Values of elastic constant C44 and transverse speed of sound for a set of crystals of three elements

Below are the elastic constant C44 and transverse speed of sound of 18 crystals of three elements, all calculated with PBE+D3(BJ) in SIESTA.

| crystal | C44 (GPa) | transverse speed of sound (km/s) |
|---|---|---|
| MgSiN2 (P3m1) | 59.56 | 5.26 |
| ZnGeN2 (R-3m) | 55.95 | 3.84 |
| Li2SnF6 (P-31m) | 48.17 | 3.06 |
| Al2SbAs (P3m1) | 26.42 | 2.88 |
| CdZnS2 (P3m1) | 21.35 | 2.28 |
| CaPbF4 (R-3m) | 34.47 | 2.19 |
| Li2CuBr3 (P-3m1) | 18.57 | 2.05 |
| Na6BiSb (P-6m2) | 8.76 | 2.02 |
| Mg2AsCl (R3m) | 11.55 | 1.84 |
| Mg3Ag2S4 (P-43m) | 10.63 | 1.84 |
| LiAgCl2 (R-3m) | 16.04 | 1.82 |
| ZnCdSe2 (P3m1) | 15.08 | 1.78 |
| Cs2CdF4 (I4/mmm) | 8.14 | 1.68 |
| ZnCdTe2 (P3m1) | 14.05 | 1.66 |
| Cs2CdCl4 (I4/mmm) | 4.05 | 1.50 |
| Cd2TeSe (P3m1) | 9.37 | 1.34 |
| Mg3Ag2Te4 (P-43m) | 9.26 | 1.34 |
| Mg3Ag2Se4 (P-43m) | 2.19 | 0.98 |

MgSiN2 has the highest elastic constant C44 in the table, at 59.56 GPa, and Mg3Ag2Se4 the lowest, at 2.19 GPa. Where the elastic constant C44 is higher, the transverse speed of sound tends to be higher too. Compare ZnCdTe2 with Na6BiSb. The elastic constant C44 of ZnCdTe2 is higher (14.05 GPa against 8.76 GPa), and still its transverse speed of sound of 1.66 km/s is lower than that of Na6BiSb, which is 2.02 km/s.